# Volume per atom, shear modulus and maximum zone-centre phonon frequency without LO shift for crystals that contain nitrogen, as calculated

For 16 crystals that contain nitrogen, the table gives the volume per atom, shear modulus and maximum zone-centre phonon frequency without LO shift. These are calculated values, obtained with MACE-MPA-0 in MACE 0.3.16.

<table>
<tr><th>crystal</th><th>structure</th><th>volume per atom (Å³)</th><th>shear modulus (GPa)</th><th>max. phonon at Γ, no LO shift (cm⁻¹)</th></tr>
<tr><td>ScHf4AlN2</td><td>P-6m2</td><td>16.53</td><td>78.6</td><td>420.40</td></tr>
<tr><td>CaMgZnN2</td><td>P2/c</td><td>12.93</td><td>69.5</td><td>518.65</td></tr>
<tr><td>VFe3N</td><td>Pm-3m</td><td>10.46</td><td>95.5</td><td>524.76</td></tr>
<tr><td>MgWN2</td><td>P6_3/mmc</td><td>10.04</td><td>86.1</td><td>549.73</td></tr>
<tr><td>Hf5C2N3</td><td>C2/m</td><td>11.90</td><td>183.5</td><td>556.70</td></tr>
<tr><td>Y6ScInN8</td><td>P2/m</td><td>14.16</td><td>109.6</td><td>558.52</td></tr>
<tr><td>Mn2Fe2N</td><td>Pmma</td><td>10.42</td><td>90.5</td><td>602.77</td></tr>
<tr><td>ZrHf5C2N4</td><td>P-3m1</td><td>12.09</td><td>158.5</td><td>603.35</td></tr>
<tr><td>Y2Sc3N5</td><td>C2/m</td><td>12.89</td><td>144.7</td><td>608.15</td></tr>
<tr><td>Sc5InN6</td><td>C2/m</td><td>11.69</td><td>138.4</td><td>609.76</td></tr>
<tr><td>ScAl2InN4</td><td>P2/m</td><td>10.36</td><td>127.5</td><td>612.16</td></tr>
<tr><td>AlGa3In4N8</td><td>Pm</td><td>13.63</td><td>63.5</td><td>666.94</td></tr>
<tr><td>Hf3Sn3N8</td><td>R-3m</td><td>13.51</td><td>77.4</td><td>672.78</td></tr>
<tr><td>AlIn6BN8</td><td>P-42m</td><td>13.50</td><td>57.6</td><td>714.74</td></tr>
<tr><td>Ge5SnN8</td><td>R-3m</td><td>10.83</td><td>128.3</td><td>727.38</td></tr>
<tr><td>ZrSi3Ge2N8</td><td>Pm</td><td>12.26</td><td>40.2</td><td>895.57</td></tr>
</table>

The maximum zone-centre phonon frequency without LO shift is highest for ZrSi3Ge2N8, at 895.57 cm⁻¹, and lowest for ScHf4AlN2, at 420.40 cm⁻¹. Knowing the maximum zone-centre phonon frequency without LO shift of a crystal in this table tells us little about its shear modulus. The maximum zone-centre phonon frequency without LO shift hardly differs between Hf5C2N3 (556.70 cm⁻¹) and Y6ScInN8 (558.52 cm⁻¹). Their shear moduli, however, are quite different, 183.5 GPa against 109.6 GPa.